Table of films that contain oxygen with minimum direct gap and ionisation energy

The following table holds minimum direct gap and ionisation energy of 16 films that contain oxygen, as computed with PBE0@PBE in GPAW. Before these calculations, another method, PBEsol, relaxes the crystal structures.

| crystal | crystal structure | film | minimum direct gap (eV) | ionisation energy (eV) |
|---|---|---|---|---|
| GeO2(100) | P4_12_12 | 5.0 Å | 6.30 | 10.19 |
| SiGeO4(010) | Cmmm | 12.3 Å | 5.02 | 9.54 |
| SnSiO4(010) | Cmmm | 6.4 Å | 4.14 | 9.26 |
| LiBiO3(11-20) | R-3c | 10.8 Å | 1.95 | 9.09 |
| Ga2O3(100) | C2/m | 17.9 Å | 4.73 | 8.78 |
| Al3GaO6(11-20) | R-3 | 4.8 Å | 5.52 | 8.62 |
| TaAlO4(001) | C2/m | 12.3 Å | 6.66 | 8.52 |
| LaTaSi2O8(100) | I-4m2 | 3.4 Å | 4.57 | 8.34 |
| Mg2SnO4(010) | Pbam | 4.9 Å | 5.66 | 7.97 |
| Li2CO3(001) | C2/c | 8.4 Å | 7.60 | 7.93 |
| NbNO(001) | P2_1/c | 7.6 Å | 3.71 | 7.88 |
| MgZn3O4(010) | Cm | 6.5 Å | 4.34 | 7.79 |
| ZrO2(010) | Pnma | 6.8 Å | 6.10 | 7.31 |
| Ta2O5(010) | Cmmm | 6.5 Å | 5.46 | 7.21 |
| ZrHfO4(010) | Pmmn | 5.4 Å | 5.04 | 6.20 |
| Ba2LaSbO6(010) | C2/m | 6.1 Å | 4.24 | 6.15 |

Comparing the minimum direct gap with the ionisation energy across the table reveals no clear pattern. The 3 crystals that contain silicon have a mean ionisation energy of 9.05 eV. The others average 7.97 eV.